For 7 crystals of space group P3_221, the band gap and lattice parameter a were calculated with PBEsol in the unnamed plane-wave code and are given in the table.

```
crystal  band gap (eV)  a (Å)
Te                 0.0  4.317
HgTe               0.4  4.511
SnO2               1.8  5.259
GeO2               3.4  4.990
TiO2               3.4  5.705
SiO2               5.7  4.950
CO2                6.1  4.023
```

Of all entries, CO2 has the largest band gap, at 6.1 eV, and Te the smallest, at 0.0 eV. Here band gap and lattice parameter a vary without a clear connection.